Below are Debye temperature, longitudinal speed of sound, Young's modulus and lattice parameter a of 7 crystals of space group Pmmm that contain platinum, all computed with PET-MAD-S 1.6 using UPET.

| crystal | elastic Debye temperature (K) | longitudinal speed of sound (km/s) | Young's modulus (GPa) | a (Å) |
|---|---|---|---|---|
| Ag3Pt | 204.4 | 3.436 | 85.5 | 2.8569 |
| ZnAgPt2 | 222.2 | 3.726 | 113.5 | 2.8563 |
| Ta3AgPtW3 | 272.3 | 4.346 | 203.5 | 3.3954 |
| AlCuAgPt | 301.2 | 4.376 | 145.4 | 3.6794 |
| Nb3AgPtW3 | 285.7 | 4.615 | 181.6 | 3.3869 |
| AgPtW3Mo3 | 304.9 | 4.704 | 212.1 | 4.0091 |
| VPdPt | 352.4 | 4.863 | 235.9 | 2.7443 |

The lattice parameter a spans from 2.7443 Å for VPdPt to 4.0091 Å for AgPtW3Mo3. No clear link between the Debye temperature and the lattice parameter a appears here. Mean lattice parameter a: 3.5971 Å for the 3 crystals that contain tungsten, 3.0342 Å for the others.